Work function, net spin moment per atom and surface energy of films that contain manganese

The values in the following table, the work function, net spin moment per atom and surface energy of 18 films that contain manganese, were obtained from PBE calculations in GPAW 26.7.0.

```
crystal,crystal structure,film,work function (eV),net moment per atom (μB),surface energy (J/m²)
Mn2NiAg(110),P4/mmm,4.1 Å,4.162,2.24,1.357
MnFe6(100),C2/m,8.9 Å,4.223,2.23,2.645
MnNi(110),CsCl type,6.2 Å,4.571,2.20,1.777
MnCrTe2(110),P4/mmm,8.6 Å,4.073,2.18,0.310
MnBi(11-20),NiAs type,8.6 Å,4.154,1.78,0.726
MnFeTe2(10-10),P-3m1,3.6 Å,4.501,1.59,0.511
Mn2FeGe(100),Ama2,8.3 Å,4.580,1.47,1.823
Mn2GaSi(100),Pmn2_1,3.8 Å,4.482,1.36,1.240
MnAlNiPd(110),P4mm,8.3 Å,4.588,1.10,1.396
MnNiP(010),Pnma,5.2 Å,4.626,1.09,1.673
KMnP(100),P4/nmm,3.8 Å,3.293,1.08,0.654
CaMnBi2(100),P4/nmm,4.6 Å,3.899,1.00,0.433
TaMn(100),Cmmm,8.0 Å,3.580,0.88,2.296
MnZn2Cu(110),P4/mmm,7.7 Å,4.311,0.80,1.388
NaMnP(100),P4/nmm,5.6 Å,3.148,0.78,0.944
KMnS2(001),C2/c,7.3 Å,4.514,0.67,0.541
MnB2(11-20),P6/mmm,6.0 Å,5.561,0.66,2.308
TaMnSi4(100),C2/m,7.8 Å,4.540,0.21,1.491
```

The net spin moment per atom ranges from 0.21 μB for TaMnSi4(100) up to 2.24 μB for Mn2NiAg(110). Sorting the crystals by net spin moment per atom leaves their work function without any recognisable pattern.

The mean net spin moment per atom is 1.76 μB for the 3 crystals that contain iron and 1.20 μB for those that do not. The comparison of MnNiP(010) with KMnP(100) shows that a similar net spin moment per atom (1.09 μB and 1.08 μB) does not imply a similar work function (4.626 eV and 3.293 eV).